For 18 point defects in crystals that contain oxygen we have calculated the gap between filled and empty levels and maximum shift of a host atom with PBEsol, and the runs were done in VASP. The results are tabulated below.

```
crystal     crystal structure                                                                defect  gap between filled and empty levels (eV)  max. shift of a host atom (Å)
MgZn3O4                 I-42m  O vacancy, +2.4% biaxial strain in the (001) plane, cell of 31 atoms                                     1.486                          0.286
CsBe2BO3F2                R32                                     Be interstitial, cell of 37 atoms                                     2.501                          1.196
Ti2MnSnO6                  R3                            Ti vacancy (3-fold site), cell of 39 atoms                                     0.609                          0.647
AlGaIn2O6                  R3                   O vacancy (next to 1 Al and 1 Ga), cell of 39 atoms                                     1.342                          0.248
SrTiO3       cubic perovskite                                     Li interstitial, cell of 41 atoms                                     0.000                          0.336
In2CdO4                spinel                                      H interstitial, cell of 29 atoms                                     0.000                          0.411
ZnO               zinc blende                                      O interstitial, cell of 33 atoms                                     0.457                          0.706
ZrHf3O8                  Pmm2                                     Zr interstitial, cell of 25 atoms                                     0.921                          0.212
MgMnO3                    R-3                                     Li interstitial, cell of 41 atoms                                     0.000                          0.134
Zn2SnO4                spinel                                           O vacancy, cell of 27 atoms                                     0.610                          0.227
GaInCu2O4               P-3m1                                     In interstitial, cell of 33 atoms                                     0.000                          0.772
AlFeBi2O6                  R3                                          Fe vacancy, cell of 39 atoms                                     0.231                          0.315
Mg3Zn2O5                 C2/m                                          Zn vacancy, cell of 29 atoms                                     0.000                          0.162
ZrHf2TiO8                  Pm                            Hf vacancy (site 2 of 2), cell of 23 atoms                                     0.000                          1.454
Li2SiO3                Cmc2_1                                          Si vacancy, cell of 35 atoms                                     0.428                          0.777
VPO5                     C2/m                                           V vacancy, cell of 27 atoms                                     0.150                          1.441
Cd4SiGeO8                P2/m                                     Ge interstitial, cell of 29 atoms                                     0.089                          0.571
Ca6HfO8                 Fm-3m                                      O interstitial, cell of 31 atoms                                     3.522                          1.260
```

- For maximum shift of a host atom, the extremes are the Hf vacancy in ZrHf2TiO8 at 1.454 Å and the Li interstitial in MgMnO3 at 0.134 Å, the former being the largest and the latter the smallest in the set.
- Sorting by gap between filled and empty levels does not bring the maximum shift of a host atom into any recognisable order here.
- Averaged over the 3 crystals that contain magnesium, the maximum shift of a host atom is 0.194 Å. For the remainder the average is 0.705 Å.